## Calculated formation energies of crystals of four elements

For 12 crystals of four elements, the formation energies given below were obtained from PBEsol calculations performed with Quantum ESPRESSO 7.5. The mean atomic mass listed in the table follows from the composition and requires no calculation.

\begin{tabular}{lrr}
\hline
crystal & mean atomic mass (u) & formation energy (eV/atom) \\
\hline
BaGaBO4 (Pnma) & 40 & -2.492 \\
Sr3Ru2Br2O5 (I4/mmm) & 59 & -1.838 \\
ZnCr4CuO8 (I-4m2) & 33 & -1.780 \\
Y2Sc5GaN8 (C222) & 37 & -1.706 \\
CsLiMn3O6 (C2) & 36 & -1.695 \\
LaCBrN2 (P2\_1/m) & 52 & -1.244 \\
Al6NiPt2Ru3 (Cmmm) & 76 & -0.827 \\
HfTi3Si2Ge2 (Pm) & 65 & -0.774 \\
Sc2CuSnN4 (P-6m2) & 41 & -0.601 \\
MgZn3W4N8 (C2/m) & 67 & -0.588 \\
TiCoCuPt (Pmmm) & 91 & -0.492 \\
Pd2PtIrGe2 (P4/nmm) & 124 & -0.372 \\
\hline
\end{tabular}

Of all entries, Pd2PtIrGe2 shows the highest formation energy, -0.372 eV/atom, and BaGaBO4 the lowest, -2.492 eV/atom. In general, a higher formation energy is accompanied by a higher mean atomic mass. One departure from the trend involves CsLiMn3O6 and Sr3Ru2Br2O5: CsLiMn3O6 has the higher formation energy of the two (-1.695 eV/atom versus -1.838 eV/atom) but the lower mean atomic mass (36 u versus 59 u). Averaged over the 4 crystals that contain oxygen, the formation energy is -1.951 eV/atom, and over the others -0.826 eV/atom.